## Bulk modulus, Young's modulus and density computed for crystals of space group C2 that contain antimony

This table lists the bulk modulus, Young's modulus and density of 9 crystals of space group C2 that contain antimony, calculated with SevenNet-l3i5 in SevenNet.

```
crystal	bulk modulus (GPa)	Young's modulus (GPa)	density (g/cm³)
Cd2Si2SbAs3	51.2	46.9	4.948
Ga3In2Sb5	31.1	40.3	5.386
Sb2AsPO10	80.4	108.1	4.492
Cd2Si2Sb3As	43.0	37.6	5.053
Al2Ga2InSb5	36.6	43.7	4.886
Al3SbAs2O12	27.8	49.6	3.343
B3SbO6	49.4	75.3	3.529
Ga2In3Sb5	34.0	38.0	5.383
Al2GaInSb2As2	52.6	58.6	4.655
```

- Of the crystals listed, Ga3In2Sb5 has the highest density (5.386 g/cm³) and Al3SbAs2O12 the lowest (3.343 g/cm³).
- Across the table, the Young's modulus mostly falls as the density rises, though not in every case.
- Ga3In2Sb5 and Cd2Si2Sb3As run against the tendency: with a density of 5.386 g/cm³ against 5.053 g/cm³, Ga3In2Sb5 has the higher density, whereas its Young's modulus, 40.3 GPa against 37.6 GPa, is higher.

Users should be aware that some crystals in this set exist only on paper, and that calculations of this kind do not show whether every crystal can be made.